## Computed electron affinity and ionisation energy for films that contain arsenic

For 7 films that contain arsenic, the electron affinity and ionisation energy were calculated with revPBE+D3(BJ) using CP2K, and the results are given in the following table. Prior to these calculations, PBEsol had been used to relax the crystal structures.

```
crystal           crystal structure   film  electron affinity (eV)  ionisation energy (eV)
Al2Ga2InAs5(100)              I-4m2  8.1 Å                    3.80                    4.81
GaIn3AsN3(11-20)               P3m1  3.6 Å                    3.82                    5.29
AlInBAs3(100)                  Imm2  3.8 Å                    3.83                    4.44
GaAlAs2(11-20)                  R3m  8.0 Å                    4.01                    5.11
Al5SbAs4(11-20)                 R3m  8.2 Å                    4.21                    5.17
Ga3InAs2P2(010)                  Cm  6.0 Å                    4.57                    5.00
Sb2AsS2(110)                   C2/m  3.7 Å                    4.85                    4.88
```

Of the crystals in the table, GaIn3AsN3(11-20) had the highest ionisation energy, at 5.29 eV, and AlInBAs3(100) the lowest, at 4.44 eV. Knowing the ionisation energy of a crystal in this table gave little indication of its electron affinity.